Below are transverse speed of sound and maximum zone-centre phonon frequency without LO shift for 14 crystals of two elements, as obtained from calculations with LDA in CP2K.

```json
[
  {"crystal": "GePb2", "structure": "fluorite", "transverse speed of sound (km/s)": 0.7, "max. phonon at Γ, no LO shift (cm⁻¹)": 112.2},
  {"crystal": "HgTe", "structure": "zinc blende", "transverse speed of sound (km/s)": 1.3, "max. phonon at Γ, no LO shift (cm⁻¹)": 118.7},
  {"crystal": "HgS", "structure": "zinc blende", "transverse speed of sound (km/s)": 1.4, "max. phonon at Γ, no LO shift (cm⁻¹)": 184.9},
  {"crystal": "In2Te5", "structure": "I4/m", "transverse speed of sound (km/s)": 1.6, "max. phonon at Γ, no LO shift (cm⁻¹)": 192.2},
  {"crystal": "GaSb", "structure": "wurtzite", "transverse speed of sound (km/s)": 2.4, "max. phonon at Γ, no LO shift (cm⁻¹)": 229.9},
  {"crystal": "SnS2", "structure": "Fd-3m", "transverse speed of sound (km/s)": 2.6, "max. phonon at Γ, no LO shift (cm⁻¹)": 319.2},
  {"crystal": "AlAg", "structure": "P-3m1", "transverse speed of sound (km/s)": 2.0, "max. phonon at Γ, no LO shift (cm⁻¹)": 335.8},
  {"crystal": "Al2Co", "structure": "CdI2 type", "transverse speed of sound (km/s)": 3.6, "max. phonon at Γ, no LO shift (cm⁻¹)": 356.3},
  {"crystal": "CdO", "structure": "wurtzite", "transverse speed of sound (km/s)": 1.5, "max. phonon at Γ, no LO shift (cm⁻¹)": 446.8},
  {"crystal": "InN", "structure": "zinc blende", "transverse speed of sound (km/s)": 2.8, "max. phonon at Γ, no LO shift (cm⁻¹)": 468.4},
  {"crystal": "MnSi2", "structure": "I4/mmm", "transverse speed of sound (km/s)": 5.0, "max. phonon at Γ, no LO shift (cm⁻¹)": 505.2},
  {"crystal": "SnC", "structure": "zinc blende", "transverse speed of sound (km/s)": 3.8, "max. phonon at Γ, no LO shift (cm⁻¹)": 572.6},
  {"crystal": "B2Te5", "structure": "I4/m", "transverse speed of sound (km/s)": 2.1, "max. phonon at Γ, no LO shift (cm⁻¹)": 633.6},
  {"crystal": "BN", "structure": "zinc blende", "transverse speed of sound (km/s)": 10.6, "max. phonon at Γ, no LO shift (cm⁻¹)": 1076.7}
]
```

Maximum zone-centre phonon frequency without LO shift and transverse speed of sound tend to move together here. Crystals with a higher maximum zone-centre phonon frequency without LO shift mostly show a higher transverse speed of sound. Compared with GaSb, CdO has a higher maximum zone-centre phonon frequency without LO shift (446.8 cm⁻¹ against 229.9 cm⁻¹) but a lower transverse speed of sound (1.5 km/s against 2.4 km/s), contrary to the tendency.

The comparison of B2Te5 with Al2Co runs against the tendency too: maximum zone-centre phonon frequency without LO shift is 633.6 cm⁻¹ for B2Te5 and 356.3 cm⁻¹ for Al2Co, so B2Te5 has the higher maximum zone-centre phonon frequency without LO shift, but transverse speed of sound is 2.1 km/s for B2Te5 and 3.6 km/s for Al2Co, which makes it lower for B2Te5. The maximum zone-centre phonon frequency without LO shift ranges from 112.2 cm⁻¹ for GePb2 to 1076.7 cm⁻¹ for BN.